Calculated gap between filled and empty levels, maximum atomic spin moment and substitution energy of carbon-doped crystals

Listed below are 9 carbon-doped crystals together with their gap between filled and empty levels, maximum atomic spin moment and substitution energy, as calculated with r2SCAN in VASP 6.6.1.

```
crystal,crystal structure,defect,gap between filled and empty levels (eV),max. spin moment of an atom (μB),substitution energy (eV)
Mg3N2,P6_3/mmc,"C-doped, cell of 70 atoms",0.0,0.4,4.671
Na4HgP2,R-3m,"C-doped, cell of 28 atoms",0.0,0.4,4.661
Si2GeN4,R3m,"C-doped, cell of 28 atoms",0.0,0.3,3.903
ScAlN2,P3m1,"C-doped, cell of 36 atoms",0.0,0.4,5.092
GaAlN2,Cm,"C-doped, cell of 24 atoms",0.3,0.3,4.674
Zr3Si3N8,R3,"C-doped, cell of 28 atoms",0.7,0.2,4.490
ScInN2,Pmn2_1,"C-doped, cell of 32 atoms",1.0,0.4,4.147
Si5GeN8,Pm,"C-doped, cell of 42 atoms",1.4,0.4,3.448
Si3Sn3N8,P-6,"C-doped, cell of 28 atoms",1.5,0.4,3.357
```

As a rule, crystals with a higher substitution energy tend to have a smaller gap between filled and empty levels, though the tendency is not strict. One exception is C-doped GaAlN2: its substitution energy of 4.674 eV is higher than that of C-doped Si2GeN4 (3.903 eV), but its gap between filled and empty levels, 0.3 eV, is larger than the 0.0 eV of C-doped Si2GeN4. A useful split is between the 4 crystals that contain silicon and the others. The mean gap between filled and empty levels is 0.9 eV for the former and 0.3 eV for the latter. The defects are neutral, and their energies refer to atoms exchanged with the pure elements.